Bismuth-doped crystals: distance to the site's neighbours and change in volume per atom

The table lists the distance to the site's neighbours and change in volume per atom of 8 bismuth-doped crystals, calculated with LDA in CP2K.

<table>
<tr><th>crystal</th><th>crystal structure</th><th>defect</th><th>mean distance to neighbours (Å)</th><th>change in volume (%)</th></tr>
<tr><td>MgPb2</td><td>P-6m2</td><td>Bi-doped, cell of 24 atoms</td><td>3.3185</td><td>0.480</td></tr>
<tr><td>SnTe</td><td>rock salt</td><td>Bi-doped, cell of 32 atoms</td><td>3.0813</td><td>-0.720</td></tr>
<tr><td>Ge2Sb2Te5</td><td>P-3m1</td><td>Bi-doped, cell of 36 atoms</td><td>2.9740</td><td>-0.448</td></tr>
<tr><td>Se</td><td>P3_121</td><td>Bi-doped, cell of 27 atoms</td><td>2.7341</td><td>1.083</td></tr>
<tr><td>Si2Ge3Sn</td><td>I-4m2</td><td>Bi-doped, cell of 30 atoms</td><td>2.6764</td><td>0.974</td></tr>
<tr><td>Zn2TeSe</td><td>R3m</td><td>Bi-doped, cell of 28 atoms</td><td>2.6101</td><td>1.830</td></tr>
<tr><td>Si7Ge</td><td>Amm2</td><td>Bi-doped, cell of 32 atoms</td><td>2.6080</td><td>1.768</td></tr>
<tr><td>GeSnO4</td><td>I-4m2</td><td>Bi-doped, cell of 30 atoms</td><td>2.1530</td><td>3.504</td></tr>
</table>

A larger change in volume per atom tends to go with a smaller distance to the site's neighbours. Bi-doped MgPb2 breaks the pattern relative to Bi-doped SnTe. Its change in volume per atom is larger (0.480 % against -0.720 %), and still its distance to the site's neighbours is larger (3.3185 Å against 3.0813 Å). We split the table: the 4 crystals that contain germanium average 2.6029 Å in distance to the site's neighbours, the others 2.9360 Å. Bi-doped MgPb2 has the largest distance to the site's neighbours in the table, 3.3185 Å, and Bi-doped GeSnO4 the smallest, 2.1530 Å.